Computed electron affinity, ionisation energy and minimum direct gap for a set of films that contain selenium

Calculated values of electron affinity, ionisation energy and minimum direct gap are given for 19 films that contain selenium. All calculations were carried out in CP2K at the LDA level. These calculations start from structures relaxed with a different method, PBEsol.

```
crystal             crystal structure                    film  electron affinity (eV)  ionisation energy (eV)  minimum direct gap (eV)
SnPb4Se5(110)                  I4/mmm                  12.1 Å                     3.9                    4.53                      0.6
Pb3SeS2(110)                   I4/mmm                   9.0 Å                     3.9                    4.68                      0.8
Pb5Te2Se2S(010)                   R3m                   6.6 Å                     4.3                    4.80                      0.6
Pb2TeSe(110)                   Pmc2_1                   6.4 Å                     3.8                    4.80                      0.9
SnPb2Se3(11-20)                 P-3m1                   4.3 Å                     3.7                    4.86                      1.3
GeSn2Te2Se(11-20)                P3m1                   4.3 Å                     4.1                    4.89                      0.9
Cu2GeSe3(010)                      Cc                  11.8 Å                     4.8                    4.98                      0.3
Ge3TeSeS(010)                      Cm                   4.0 Å                     4.0                    5.04                      1.1
Te8Se(100)                         C2                  11.1 Å                     4.4                    5.04                      0.6
Ga2HgSe2(010)                       –  9 Å, Se at the surface                     4.4                    5.08                      0.7
InCuSe2(110)                    I-42d                  12.2 Å                     4.7                    5.10                      0.4
Zn2Hg3Te4Se(11-20)                R3m                   4.4 Å                     3.6                    5.39                      1.8
GaInSe2(100)                   Pmn2_1                   6.0 Å                     5.0                    5.48                      0.6
Zn3CdHgSe5(100)                  Imm2                   4.1 Å                     3.8                    5.54                      1.8
Zn5Se2S3(100)                      C2                  13.0 Å                     4.4                    5.70                      1.3
ZrSe2(100)                     P2_1/c                  12.8 Å                     5.4                    5.71                      0.3
GaCuSeS(010)                       Cc                   3.8 Å                     3.8                    5.79                      2.0
MgCd2Se3(100)                   I-4m2                   6.4 Å                     4.1                    5.84                      1.7
Zn2SeS(11-20)                     R3m                   7.8 Å                     3.8                    5.89                      2.1
```

When the crystals are compared in pairs, the one with the larger electron affinity usually has the smaller minimum direct gap. Compare Zn5Se2S3(100) and SnPb4Se5(110): the electron affinity is larger for Zn5Se2S3(100) (4.4 eV against 3.9 eV), whereas the minimum direct gap of Zn5Se2S3(100) is larger (1.3 eV against 0.6 eV). This does not follow the tendency. MgCd2Se3(100) and Pb2TeSe(110) likewise depart from the tendency. The electron affinity of MgCd2Se3(100) is larger (4.1 eV versus 3.8 eV), but its minimum direct gap of 1.7 eV is larger than the 0.9 eV obtained for Pb2TeSe(110).